Crystals of space group Pnnm: volume per atom and density

Calculations with PBE in the unnamed code give the volume per atom and density for the 13 crystals of space group Pnnm in the table below. The mean atomic mass is fixed by the composition, so it is given here without any calculation.

| crystal | mean atomic mass (u) | volume per atom (Å³) | density (g/cm³) |
|---|---|---|---|
| Ni2O | 44.46 | 10.35 | 7.1 |
| Ru2C | 71.38 | 11.49 | 10.3 |
| Al2O3 | 20.39 | 13.84 | 2.4 |
| Hf2O | 124.33 | 15.53 | 13.3 |
| Pt2Se | 156.38 | 17.34 | 15.0 |
| Be2Br | 32.64 | 17.74 | 3.1 |
| Ag2Sb | 112.50 | 20.97 | 8.9 |
| PtSe2 | 117.67 | 21.38 | 9.1 |
| SnP2 | 60.22 | 22.36 | 4.5 |
| Pb2B | 141.74 | 23.68 | 9.9 |
| TiTe2 | 101.02 | 26.94 | 6.2 |
| Y2W | 120.55 | 28.03 | 7.1 |
| In2Sb | 117.13 | 33.53 | 5.8 |

On the whole, the mean atomic mass is higher where the density is higher, although this is a tendency and not a strict rule. Ru2C and Y2W go against the tendency. Although the density of Ru2C is higher (10.3 g/cm³ versus 7.1 g/cm³), its mean atomic mass is lower than that of Y2W (71.38 u versus 120.55 u). Although the atoms of Y2W are heavier, it is the less dense of the two. The reason is that they take up more room: 28.03 Å³ per atom against 11.49 Å³ for Ru2C. The density ranges from 2.4 g/cm³ for Al2O3 up to 15.0 g/cm³ for Pt2Se.